**Calculated Young's modulus, minimum optical phonon frequency and mean nearest-neighbour distance of crystals that contain indium**

The Young's modulus, minimum optical phonon frequency and mean nearest-neighbour distance of 7 crystals that contain indium in this table come from r2SCAN+D3(BJ)-ATM calculations in the unnamed code.

```json
[
  {"crystal": "InSe (P6_3/mmc)", "Young's modulus (GPa)": 36, "min. optical phonon at Γ (cm⁻¹)": 16, "mean nearest-neighbour distance (Å)": 2.6449},
  {"crystal": "Ga3InTe2Se2 (P3m1)", "Young's modulus (GPa)": 39, "min. optical phonon at Γ (cm⁻¹)": 16, "mean nearest-neighbour distance (Å)": 2.5597},
  {"crystal": "Ga3InTeSe3 (P3m1)", "Young's modulus (GPa)": 41, "min. optical phonon at Γ (cm⁻¹)": 17, "mean nearest-neighbour distance (Å)": 2.5281},
  {"crystal": "GaIn3SbAs3 (Amm2)", "Young's modulus (GPa)": 73, "min. optical phonon at Γ (cm⁻¹)": 31, "mean nearest-neighbour distance (Å)": 2.6019},
  {"crystal": "InSe (R3m)", "Young's modulus (GPa)": 37, "min. optical phonon at Γ (cm⁻¹)": 40, "mean nearest-neighbour distance (Å)": 2.6452},
  {"crystal": "In2SbP (P-4m2)", "Young's modulus (GPa)": 70, "min. optical phonon at Γ (cm⁻¹)": 49, "mean nearest-neighbour distance (Å)": 2.6452},
  {"crystal": "In3AsP2 (Imm2)", "Young's modulus (GPa)": 84, "min. optical phonon at Γ (cm⁻¹)": 60, "mean nearest-neighbour distance (Å)": 2.5611}
]
```

The Young's modulus is highest for In3AsP2, at 84 GPa, and lowest for InSe (P6_3/mmc), at 36 GPa. The minimum optical phonon frequency and the Young's modulus tend to rise together: a higher minimum optical phonon frequency mostly comes with a higher Young's modulus. An exception: InSe (R3m) has a higher minimum optical phonon frequency than Ga3InTeSe3 (40 cm⁻¹ against 17 cm⁻¹), while its Young's modulus is lower (37 GPa against 41 GPa).

These calculations do not show whether all of these crystals can be made. Some exist only on paper.